## Crystals of the Cu3Au type: density, mean nearest-neighbour distance and bulk modulus

The table lists the density, mean nearest-neighbour distance and bulk modulus of 9 crystals of the Cu3Au type, calculated with LDA in GPAW.

| crystal | density (g/cm³) | mean nearest-neighbour distance (Å) | bulk modulus (GPa) |
|---|---|---|---|
| AlCo3 | 8.1 | 2.453 | 239 |
| Ti3Hg | 8.7 | 2.853 | 140 |
| LaPd3 | 10.9 | 2.912 | 144 |
| ScPd3 | 10.2 | 2.759 | 187 |
| Ni3Ru | 10.6 | 2.483 | 283 |
| SrBi3 | 9.9 | 3.489 | 52 |
| YPd3 | 10.5 | 2.839 | 162 |
| SnPb3 | 10.9 | 3.415 | 55 |
| Pd3Sn | 11.9 | 2.785 | 196 |

Of all entries, Ni3Ru reaches the highest bulk modulus with 283 GPa, while SrBi3 stays at 52 GPa, the lowest value listed. Crystals with a higher bulk modulus mostly have a smaller mean nearest-neighbour distance. LaPd3 goes against this tendency. Its bulk modulus is higher than that of Ti3Hg (144 GPa against 140 GPa), yet its mean nearest-neighbour distance is larger (2.912 Å against 2.853 Å). Replacing the element by the next one down its group lowers the bulk modulus every time: ScPd3 187 GPa, YPd3 162 GPa, LaPd3 144 GPa.